For 16 crystals that contain cadmium, the shear modulus and minimum optical phonon frequency listed here come from calculations with MACE-MPA-0+D3(BJ), carried out in MACE.

\begin{tabular}{lrr}
\hline
crystal & shear modulus (GPa) & min. optical phonon at Γ (cm⁻¹) \\
\hline
Mg2ZnCdO4 (Pm) & 32.1 & 70.63 \\
MgZnCdO3 (Cmc2\_1) & 29.0 & 51.16 \\
Sc2CdO4 (spinel) & 50.9 & 117.89 \\
Zn3Cd5Se8 (Cm) & 15.2 & 24.74 \\
ZnCdH4O4 (P2/m) & 26.6 & 42.83 \\
CdHg4S5 (I-4m2) & 12.8 & 18.90 \\
CdS (wurtzite) & 11.3 & 32.56 \\
Mg3Zn2CdS6 (P3m1) & 19.3 & 27.35 \\
Cd3Te3O10 (P2\_1) & 22.6 & 43.07 \\
Cd4HgSe5 (P6\_3mc) & 11.2 & 10.78 \\
CdHgTeSe (P3m1) & 11.8 & 23.74 \\
MgZnCd2O4 (Cm) & 25.9 & 62.29 \\
Zn2Be3Cd2Se7 (R3m) & 25.1 & 23.28 \\
Mg3Cd3Se5S (P3m1) & 13.6 & 22.04 \\
ZnIn4CdO8 (F-43m) & 48.6 & 74.23 \\
CdHg4Te5 (Imm2) & 12.4 & 19.70 \\
\hline
\end{tabular}

The highest minimum optical phonon frequency in the table belongs to Sc2CdO4, at 117.89 cm⁻¹, while Cd4HgSe5 sits at the other end with 10.78 cm⁻¹. There is a general trend linking the two properties. Crystals whose minimum optical phonon frequency is higher mostly have a shear modulus that is higher too. The trend does not always hold. CdS has a higher minimum optical phonon frequency than Zn2Be3Cd2Se7 (32.56 cm⁻¹ against 23.28 cm⁻¹), yet its shear modulus is lower: 11.3 GPa compared with 25.1 GPa.